# Computed Debye temperature, mean nearest-neighbour distance, elastic constant C11 and elastic constant C44 for crystals of the Cu3Au type

We report the calculated Debye temperature, mean nearest-neighbour distance, elastic constant C11 and elastic constant C44 of 8 crystals of the Cu3Au type. All values come from r2SCAN runs in VASP.

| crystal | elastic Debye temperature (K) | mean nearest-neighbour distance (Å) | C11 (GPa) | C44 (GPa) |
|---|---|---|---|---|
| NiAu3 | 149 | 2.82 | 183.11 | 31.6 |
| ZrPt3 | 336 | 2.85 | 366.92 | 128.7 |
| AlNi3 | 538 | 2.49 | 272.90 | 150.6 |
| ZrPd3 | 370 | 2.83 | 276.02 | 97.8 |
| Mg3Sb | 287 | 3.16 | 72.10 | 23.1 |
| NiHg3 | 96 | 2.99 | 99.58 | 7.3 |
| ZrAl3 | 540 | 2.89 | 197.34 | 82.5 |
| Pt3Ru | 327 | 2.76 | 396.18 | 138.1 |

At the extremes of mean nearest-neighbour distance lie Mg3Sb, with 3.16 Å, and AlNi3, with 2.49 Å. A higher elastic constant C44 mostly goes with a smaller mean nearest-neighbour distance. Compared with NiAu3, ZrPt3 has a higher elastic constant C44, 128.7 GPa against 31.6 GPa, and nevertheless a larger mean nearest-neighbour distance, 2.85 Å against 2.82 Å.